### Results for point defects in crystals that contain titanium: maximum atomic spin moment and gap between filled and empty levels

This table lists the maximum atomic spin moment and gap between filled and empty levels of 13 point defects in crystals that contain titanium, calculated with PBE0 in VASP 6.6.1. These calculations start from structures that were relaxed with PBEsol beforehand.

| crystal | crystal structure | defect | max. spin moment of an atom (μB) | gap between filled and empty levels (eV) |
|---|---|---|---|---|
| Li8TiO6 | P6_3cm | F interstitial, cell of 31 atoms | 0.5 | 4.00 |
| Hf3TiO8 | I-42m | F interstitial, cell of 25 atoms | 0.5 | 3.75 |
| Ti3GeO8 | C222 | 4.17% N | 0.5 | 3.01 |
| TiO2 | P4_2/mnm | P-doped, cell of 24 atoms | 0.4 | 2.56 |
| MgTiB2O6 | R-3 | B vacancy, cell of 39 atoms | 0.7 | 2.03 |
| HfTi3O8 | P2/m | Ti vacancy (site 1 of 2), cell of 23 atoms | 0.6 | 1.48 |
| BaSrZrTiO6 | F-43m | 16.7% N | 0.6 | 1.31 |
| Cs2TiCl6 | Fm-3m | O-doped, cell of 36 atoms | 0.4 | 1.13 |
| TiSi3O8 | Immm | F-doped, cell of 36 atoms | 0.6 | 0.00 |
| ZrHf2TiO8 | P-42m | Li interstitial, cell of 25 atoms | 0.5 | 0.00 |
| TiSi5N8 | Pm | S-doped, cell of 28 atoms | 0.6 | 0.00 |
| TiSi3C4 | R3m | H interstitial, cell of 33 atoms | 0.2 | 0.00 |
| TiSiO4 | P321 | 12.5% N | 0.6 | 0.00 |

For the 4 crystals that contain silicon, the mean gap between filled and empty levels comes to 0.00 eV. The remaining crystals average 2.14 eV. Knowing the gap between filled and empty levels of a crystal here doesn't tell you much about its maximum atomic spin moment.